### The bulk modulus, volume per atom and shear modulus of some crystals that contain sulfur

Below are 12 crystals that contain sulfur. Their bulk modulus, volume per atom and shear modulus come from calculations with MACE-MPA-0 in MACE 0.3.16.

```json
[
  {"crystal": "GaCuS2", "structure": "P3m1", "bulk modulus (GPa)": 67, "volume per atom (Å³)": 19.34, "shear modulus (GPa)": 25.0},
  {"crystal": "Mg5HgTe3Se2S", "structure": "Cm", "bulk modulus (GPa)": 39, "volume per atom (Å³)": 30.46, "shear modulus (GPa)": 14.7},
  {"crystal": "Li2TaNbS6", "structure": "R3", "bulk modulus (GPa)": 34, "volume per atom (Å³)": 19.64, "shear modulus (GPa)": 19.4},
  {"crystal": "VTl3Se3S", "structure": "R3m", "bulk modulus (GPa)": 24, "volume per atom (Å³)": 29.06, "shear modulus (GPa)": 9.2},
  {"crystal": "FeNiS4", "structure": "P2/m", "bulk modulus (GPa)": 125, "volume per atom (Å³)": 14.02, "shear modulus (GPa)": 74.2},
  {"crystal": "Na6S5O", "structure": "P3", "bulk modulus (GPa)": 27, "volume per atom (Å³)": 22.65, "shear modulus (GPa)": 12.2},
  {"crystal": "Mg4Se3S5", "structure": "P1", "bulk modulus (GPa)": 46, "volume per atom (Å³)": 22.42, "shear modulus (GPa)": 16.5},
  {"crystal": "MgZn2HgSe2S2", "structure": "Ima2", "bulk modulus (GPa)": 52, "volume per atom (Å³)": 24.42, "shear modulus (GPa)": 19.6},
  {"crystal": "ZrTiSe3S", "structure": "Amm2", "bulk modulus (GPa)": 60, "volume per atom (Å³)": 24.11, "shear modulus (GPa)": 22.6},
  {"crystal": "ZnS", "structure": "NiAs type", "bulk modulus (GPa)": 93, "volume per atom (Å³)": 16.64, "shear modulus (GPa)": 16.5},
  {"crystal": "BeS", "structure": "wurtzite", "bulk modulus (GPa)": 114, "volume per atom (Å³)": 14.68, "shear modulus (GPa)": 55.1},
  {"crystal": "Al2Ag2Se3S", "structure": "C2", "bulk modulus (GPa)": 52, "volume per atom (Å³)": 24.49, "shear modulus (GPa)": 16.4}
]
```

In the table, the bulk modulus ranges from 24 GPa for VTl3Se3S to 125 GPa for FeNiS4. So FeNiS4 has the highest bulk modulus and VTl3Se3S the lowest bulk modulus. The bulk modulus and the shear modulus tend to rise together. A crystal with a higher bulk modulus usually has a higher shear modulus too. Al2Ag2Se3S and Li2TaNbS6 go against this trend. The bulk modulus of Al2Ag2Se3S is higher (52 GPa against 34 GPa). But its shear modulus is lower (16.4 GPa against 19.4 GPa). The same happens with ZnS and MgZn2HgSe2S2. ZnS has a higher bulk modulus than MgZn2HgSe2S2, 93 GPa compared with 52 GPa. Its shear modulus is lower, though: 16.5 GPa compared with 19.6 GPa. The 6 crystals that contain selenium have a mean bulk modulus of 46 GPa. For the rest, the mean is 77 GPa.